For 9 films with (010) faces, electron affinity, ionisation energy and minimum direct gap were calculated with LAK using VASP 6.6.1. The results are given below. Structural relaxation was performed separately, with PBEsol.

```json
[
  {"crystal": "ScAlInN3(010)", "crystal structure": "Imm2", "film": "8.9 Å", "electron affinity (eV)": 2.40, "ionisation energy (eV)": 4.49, "minimum direct gap (eV)": 2.1},
  {"crystal": "Si5Sn(010)", "crystal structure": "Imm2", "film": "5.9 Å, H-capped", "electron affinity (eV)": 2.95, "ionisation energy (eV)": 4.55, "minimum direct gap (eV)": 1.6},
  {"crystal": "SnPb4Se5(010)", "crystal structure": "R-3m", "film": "4.3 Å", "electron affinity (eV)": 3.11, "ionisation energy (eV)": 4.68, "minimum direct gap (eV)": 1.6},
  {"crystal": "Al2GaInSb4(010)", "crystal structure": "Cm", "film": "6.6 Å", "electron affinity (eV)": 4.63, "ionisation energy (eV)": 4.86, "minimum direct gap (eV)": 0.5},
  {"crystal": "Ga3In2As3P2(010)", "crystal structure": "Imm2", "film": "8.1 Å", "electron affinity (eV)": 3.93, "ionisation energy (eV)": 5.19, "minimum direct gap (eV)": 1.5},
  {"crystal": "Ir2Se3(010)", "crystal structure": "Pbcn", "film": "12.6 Å", "electron affinity (eV)": 5.03, "ionisation energy (eV)": 5.26, "minimum direct gap (eV)": 0.4},
  {"crystal": "PbF2(010)", "crystal structure": "Pnma", "film": "5.8 Å", "electron affinity (eV)": 1.52, "ionisation energy (eV)": 6.39, "minimum direct gap (eV)": 4.9},
  {"crystal": "ZrHfO4(010)", "crystal structure": "Pmmn", "film": "3.6 Å", "electron affinity (eV)": 2.24, "ionisation energy (eV)": 6.45, "minimum direct gap (eV)": 4.3},
  {"crystal": "Sr2ICl3(010)", "crystal structure": "–", "film": "13 Å, I at the surface", "electron affinity (eV)": 2.73, "ionisation energy (eV)": 6.94, "minimum direct gap (eV)": 4.2}
]
```

Minimum direct gap ranges from 0.4 eV for Ir2Se3(010) to 4.9 eV for PbF2(010). Minimum direct gap and electron affinity tend to move in opposite directions in this table. Sr2ICl3(010) and ScAlInN3(010) deviate from this tendency. Sr2ICl3(010) has the larger minimum direct gap of the two (4.2 eV against 2.1 eV), yet its electron affinity is larger than that of ScAlInN3(010) (2.73 eV against 2.40 eV).